Crystals of space group P2/m: mean nearest-neighbour distance and lattice parameter b

Calculated values of the mean nearest-neighbour distance and lattice parameter b for 6 crystals of space group P2/m are collected in the table. The calculations used rVV10 in Quantum ESPRESSO.

| crystal | mean nearest-neighbour distance (Å) | b (Å) |
|---|---|---|
| MgZnCl4 | 2.5068 | 3.6295 |
| HfPtS4 | 2.4822 | 3.6557 |
| IrOsSe4 | 2.5307 | 3.6900 |
| ZnCdCl4 | 2.5359 | 3.7454 |
| CaZnCl4 | 2.5458 | 3.8535 |
| ZrHfTe2Se2 | 2.7817 | 3.9047 |

In most cases, a crystal with a larger mean nearest-neighbour distance also has a larger lattice parameter b. The tendency does not hold for MgZnCl4 and HfPtS4: MgZnCl4 has the larger mean nearest-neighbour distance, 2.5068 Å against 2.4822 Å, but a smaller lattice parameter b, 3.6295 Å against 3.6557 Å.